Calculation setup: PBE+U, code VASP. The table gives maximum atomic spin moments for 10 crystals that contain lithium. Unlike the other columns, mean atomic mass follows from the formula and was not calculated.

| crystal | mean atomic mass (u) | max. spin moment of an atom (μB) |
|---|---|---|
| LiV2PbF9 (C2/c) | 37.5 | 1.9 |
| Li2Fe2F7 (Imm2) | 23.5 | 4.4 |
| LiMn2F6 (P321) | 25.6 | 4.6 |
| Li3Cr2Fe2O8 (C2/m) | 24.3 | 4.3 |
| LiLaNi2F8 (I422) | 34.6 | 1.8 |
| Li4Mn3NiO8 (C2/m) | 23.7 | 3.9 |
| Li2V4O9 (C2/c) | 24.1 | 1.1 |
| Li3NbNi2O6 (C2/m) | 27.3 | 1.8 |
| LiTiNiO4 (C2/c) | 25.4 | 1.2 |
| Li2Cr2TeO6 (C2/m) | 31.0 | 3.7 |

Sorted by maximum atomic spin moment, the mean atomic mass values are scattered without a clear pattern. Maximum atomic spin moment ranges from 1.1 μB for Li2V4O9 to 4.6 μB for LiMn2F6.